# A table of indium-doped crystals with change in volume per atom, maximum gap near the Fermi level, substitution energy and distance to the site's neighbours

Here are 9 indium-doped crystals. We calculated their change in volume per atom, maximum gap near the Fermi level, substitution energy and distance to the site's neighbours with rVV10, using the unnamed code.

```
crystal	crystal structure	defect	change in volume (%)	max. gap near the Fermi level (eV)	substitution energy (eV)	mean distance to neighbours (Å)
PbO	Pbcm	In-doped, cell of 32 atoms	-0.48	0.778	0.6	2.2696
SiS2	P2_1/c	In-doped, cell of 36 atoms	1.79	2.708	1.9	2.4956
AlGa7Se5S3	P3m1	In-doped, cell of 48 atoms	0.83	0.690	0.2	2.5922
Hf2SnSe3S3	P3m1	In-doped, cell of 36 atoms	-0.72	0.397	0.4	2.6606
ZrSeS	Cm	In-doped, cell of 36 atoms	-0.01	0.604	4.0	2.7516
GeSnSeS	Pm	In-doped, cell of 32 atoms	0.30	0.577	0.1	2.7582
Bi4Se3S3	Pm	In-doped, cell of 40 atoms	0.33	0.972	0.2	3.1070
Sc2Ge2Te5	P-3m1	In-doped, cell of 36 atoms	0.66	0.378	-0.2	3.1275
ScGe2SbTe5	P3m1	In-doped, cell of 36 atoms	0.77	0.382	-0.1	3.1404
```

The distance to the site's neighbours runs from 2.2696 Å for In-doped PbO up to 3.1404 Å for In-doped ScGe2SbTe5. The distance to the site's neighbours and the substitution energy mostly pull in opposite directions. The crystals with the larger distance to the site's neighbours tend to have the lower substitution energy. The trend isn't perfect. Compare In-doped ZrSeS with In-doped PbO. Distance to the site's neighbours: 2.7516 Å and 2.2696 Å. Substitution energy: 4.0 eV and 0.6 eV. So In-doped ZrSeS has the larger distance to the site's neighbours, but its substitution energy is higher. All defects here carry no charge. The energies assume atoms are exchanged with the pure elements.